The 8 crystals of space group Pmm2 considered here were each calculated with MACE-MPA-0, using MACE 0.3.16, and their Young's modulus and formation energy are collected in the table.

```
crystal,Young's modulus (GPa),formation energy (eV/atom)
MnCoNiPd,193.5,-0.014
Ni6Sn2BiSb,121.5,-0.095
ScIn5N6,118.0,-0.223
Al8AsP7,113.6,-0.615
Al2GaBAs4,89.3,-0.197
CoPdGe2,87.2,-0.172
MgPbSeS,43.6,-0.814
Ge4SnPb3,33.7,0.199
```

With a formation energy of 0.199 eV/atom, Ge4SnPb3 stands at the top of the set. MgPbSeS stands at the bottom, with -0.814 eV/atom. No consistent tendency in the formation energy can be read from the Young's modulus for this set of crystals.